# Elemental crystals: density of states near the Fermi level and Fermi velocity

I calculated the density of states near the Fermi level and Fermi velocity of 8 elemental crystals with r2SCAN+rVV10 in VASP, and the table below lists the results. All geometries come from an earlier relaxation with r2SCAN.

| crystal | structure | DOS within 0.2 eV of the Fermi level (states/eV per atom) | mean Fermi velocity (×10⁵ m/s) |
|---|---|---|---|
| Ag | R-3m | 0.3 | 13.588 |
| K | bcc | 0.7 | 8.993 |
| Ta | bcc | 1.3 | 6.123 |
| Cr | bcc | 0.6 | 5.673 |
| Ag | fcc | 0.3 | 14.648 |
| Mo | bcc | 0.6 | 8.368 |
| Ir | fcc | 0.9 | 7.961 |
| Sn | I4_1/amd | 0.4 | 13.353 |

The Fermi velocity and the density of states near the Fermi level tend to move in opposite directions in this table, although a few rows break the pattern. Compare Ir and Cr. The Fermi velocity of Ir is higher (7.961 ×10⁵ m/s against 5.673 ×10⁵ m/s), and still its density of states near the Fermi level is higher (0.9 states/eV per atom against 0.6 states/eV per atom).